### Crystals that contain selenium compared by band gaps

For 14 crystals that contain selenium we calculated band gaps with GFN1-xTB, using tblite, and collected the results in the table. The geometries were taken from an earlier relaxation with PBE+D3(BJ). The mean atomic mass is fixed by the chemical formula rather than computed.

| crystal | band gap (eV) | mean atomic mass (u) |
|---|---|---|
| TaMo3Se2S6 (Imm2) | 0.000 | 68.3 |
| TaMo3Se2S6 (Pm) | 0.000 | 68.3 |
| ReMo3Se2S6 (Cm) | 0.000 | 68.7 |
| WMo2Se2S4 (Cm) | 1.711 | 73.5 |
| TaNb3Se4S4 (P3m1) | 0.000 | 75.3 |
| WMo3Se4S4 (Cm) | 1.389 | 76.3 |
| Mo4TeSe4S3 (Cm) | 1.133 | 77.0 |
| W2MoSeS5 (Cm) | 1.864 | 78.1 |
| W4SeS7 (Cm) | 1.942 | 86.6 |
| NbW3Se3S5 (Pm) | 0.000 | 86.8 |
| WMoSe3S (Cm) | 1.488 | 91.5 |
| WMo3Se8 (Imm2) | 1.375 | 92.0 |
| TaPt3Se2S6 (P2/m) | 0.000 | 93.0 |
| W3MoSe5S3 (P3m1) | 0.908 | 94.9 |

Sorting the crystals by mean atomic mass leaves the band gaps without a clear trend. For the 4 crystals that contain tantalum, the mean band gap is 0.000 eV. For all other crystals it is 1.181 eV. The mean atomic mass hardly differs between TaNb3Se4S4 and WMo3Se4S4, at 75.3 u and 76.3 u, while the band gap is 0.000 eV for TaNb3Se4S4 and 1.389 eV for WMo3Se4S4.